### Computed band gap and mean nearest-neighbour distance in sheets that contain tellurium

The values in this table were calculated, not taken from elsewhere: band gap and mean nearest-neighbour distance for 10 sheets that contain tellurium, from PBE runs in VASP.

```
crystal        band gap (eV)  mean nearest-neighbour distance (Å)
Hf3TeSeS4              0.799                               2.5995
Ga3SbTe6               0.286                               2.6865
ScBi3Te3Se3            0.768                               2.8657
LaLu3Te12              0.000                               3.0967
Hf2Sn2Te4Se3S          0.000                               2.7210
Ga2TeSe2               0.000                               2.6445
Sc2GeTe3Se             0.000                               2.8226
CdSnTeSe               0.739                               2.7239
Sn3TeSe5               0.546                               2.7647
CdSiTe2Se              0.000                               2.7870
```

Hf2Sn2Te4Se3S and CdSnTeSe had nearly the same mean nearest-neighbour distance (2.7210 Å and 2.7239 Å) but clearly different band gap: 0.000 eV against 0.739 eV. Across these crystals, knowing the mean nearest-neighbour distance told little about the band gap.